For this exercise we calculated the band gap, ionisation energy and electron affinity of 7 films that contain oxygen with r2SCAN+D4, using VASP 6.6.1, and collected the results in the table. Before the calculations, all structures were relaxed with a different method, PBE.

```
crystal,crystal structure,film,band gap (eV),ionisation energy (eV),electron affinity (eV)
Li2SO4(001),P2_1/c,8.0 Å,6.463,7.357,0.9
Al2O3(0001),R-3c,8.7 Å,5.515,6.879,1.4
LaCuSO(100),P4/nmm,8.0 Å,1.879,4.064,2.2
MgO(110),zinc blende,8.2 Å,3.333,5.709,2.4
Mg3ZnO4(11-20),P3m1,6.6 Å,2.842,5.734,2.9
SiO2(001),rutile,6.7 Å,2.982,7.278,4.3
CdO(110),zinc blende,14.6 Å,0.552,5.870,5.3
```

In most cases, the crystal with the larger band gap has the smaller electron affinity. A counterexample is found in SiO2(001) and LaCuSO(100): 2.982 eV against 1.879 eV in band gap, so SiO2(001) has the larger band gap, but 4.3 eV against 2.2 eV in electron affinity, so its electron affinity is larger.